# Crystals that contain calcium and their calculated mean nearest-neighbour distance and bulk modulus

Each of the 11 crystals that contain calcium in the table was calculated with MACE-MPA-0 in MACE, and the rows give the resulting mean nearest-neighbour distance and bulk modulus.

\begin{tabular}{lrrr}
\hline
crystal & structure & mean nearest-neighbour distance (Å) & bulk modulus (GPa) \\
\hline
CaTe & P6\_3/mmc & 3.1264 & 28.4 \\
Ca4Se3O & Pm-3m & 2.8809 & 52.4 \\
CaZrPI & R3m & 2.7825 & 42.9 \\
Ca4AsPO & P4/mmm & 2.5702 & 57.5 \\
CaZnAl8Co2 & Cmmm & 2.5039 & 78.8 \\
CaMgZnN2 & P2/c & 2.1816 & 111.1 \\
Ca3AlN3 & P4/mmm & 2.1174 & 73.7 \\
CaZnO2 & I4\_1/amd & 2.1093 & 121.7 \\
CaGdCuO4 & I4mm & 2.0527 & 151.7 \\
CaHfTa2O8 & P2 & 1.9804 & 144.5 \\
CaSiO3 & cubic perovskite & 1.9505 & 224.6 \\
\hline
\end{tabular}

In the bulk modulus column, the top value is found for CaSiO3 and the bottom value for CaTe, 224.6 GPa and 28.4 GPa respectively. As a rule, where the bulk modulus is higher, the mean nearest-neighbour distance is smaller. The bulk modulus of Ca4Se3O is higher than that of CaZrPI, 52.4 GPa compared with 42.9 GPa, and still its mean nearest-neighbour distance is larger: 2.8809 Å for Ca4Se3O, 2.7825 Å for CaZrPI.